### Computed work function and mean nearest-neighbour distance for a set of films with (100) faces

For 8 films with (100) faces, the work function and mean nearest-neighbour distance were calculated with PBEsol using CP2K 2026.2. The results are given in the table below.

```
crystal         crystal structure                     film  work function (eV)  mean nearest-neighbour distance (Å)
RuO2(100)                P4_2/mnm                    4.5 Å                5.56                                 1.90
W2Mo3Si10(100)                  –    8 Å, W at the surface                5.18                                 2.55
CuPd3(100)                 I4/mmm                    5.7 Å                5.07                                 2.66
MoSi2(100)                      –   8 Å, Mo at the surface                4.81                                 2.55
NiPdGe2(100)               Pmn2_1                    7.0 Å                4.64                                 2.39
Si2Sn3Sb5(100)                  –  15 Å, Si at the surface                4.57                                 2.94
Ge2Sn3Sb5(100)                  –  15 Å, Ge at the surface                4.48                                 2.97
SnSb(100)                       –  15 Å, Sn at the surface                4.37                                 3.07
```

On the whole, the work function and the mean nearest-neighbour distance moved in opposite directions: crystals whose work function was larger mostly had a smaller mean nearest-neighbour distance. Compared with NiPdGe2(100), CuPd3(100) had a larger work function (5.07 eV against 4.64 eV) but a larger mean nearest-neighbour distance (2.66 Å against 2.39 Å), contrary to the trend. The mean nearest-neighbour distance was largest for SnSb(100) (3.07 Å) and smallest for RuO2(100) (1.90 Å).